The electron affinity and minimum direct gap reported here for 13 films with (010) faces are calculated values. They were obtained with VASP, using r2SCAN. Prior to these calculations, all structures had been relaxed with PBEsol.

```
crystal,crystal structure,film,electron affinity (eV),minimum direct gap (eV)
ZnCd3Te4(010),Cm,6.8 Å,3.317,2.393
Li4BrCl3(010),C2/m,7.3 Å,1.256,5.654
Mg3NiC4(010),Immm,4.3 Å,3.272,0.766
BiSbTe2S(010),Pm,14.7 Å,4.297,0.728
GeSnO4(010),Cmmm,9.8 Å,6.117,1.427
AlH3(010),Pnnm,3.7 Å,2.692,3.848
ZrS2(010),P2_1/c,12.7 Å,3.206,1.316
AlIn2Sb2As(010),Imm2,19.9 Å,4.040,0.765
LaCO(010),C2/m,7.9 Å,1.541,3.323
Ga2HgSe2(010),C2/m,9.3 Å,4.041,1.207
Ge2SnTe2Se(010),Cm,10.4 Å,4.112,0.697
Al2GaIn3As3P3(010),Cm,18.4 Å,4.075,1.679
Sr2ZnWO6(010),P2_1/c,11.2 Å,3.763,2.507
```

- The largest minimum direct gap in the table is found for Li4BrCl3(010), at 5.654 eV, and the smallest for Ge2SnTe2Se(010), at 0.697 eV.
- In general, a larger minimum direct gap is accompanied by a smaller electron affinity.
- Counter to this tendency, the electron affinity of GeSnO4(010) (6.117 eV) is larger than that of AlIn2Sb2As(010) (4.040 eV), even though the minimum direct gap of GeSnO4(010) is larger (1.427 eV vs 0.765 eV).